Below are 10 point defects in crystals that contain carbon. For each one, the table gives change in volume per atom and distance to the site's neighbours. The values come from PBEsol calculations in the unnamed code.

```
crystal      crystal structure                      defect  change in volume (%)  mean distance to neighbours (Å)
Ta2GaC                P6_3/mmc  Hg-doped, cell of 32 atoms                 1.259                             2.99
Si4Ge3Sn4C5                 Pm   B-doped, cell of 32 atoms                 0.494                             2.14
TiAl2W3C2                P-3m1                     8.33% O                -0.012                             2.12
Al6C3N2                   R-3m   P-doped, cell of 44 atoms                 2.722                             2.19
GePb2C                   P-4m2                       25% P                -0.950                             2.67
C                      diamond  Co-doped, cell of 54 atoms                 2.538                             1.74
TiC                  rock salt   W-doped, cell of 32 atoms                 0.039                             2.14
CdCN2                     R-3m                      25% Ga                -3.986                             2.24
TiTaNb2C4                 P2/m  Sc-doped, cell of 32 atoms                 0.395                             2.23
SiC                     P6_3mc                    12.5% In                 5.835                             2.17
```

SiC with 12.5% In has the largest change in volume per atom, at 5.835 %. CdCN2 with 25% Ga has the smallest, at -3.986 %. Knowing the change in volume per atom of a crystal here does not help to guess its distance to the site's neighbours.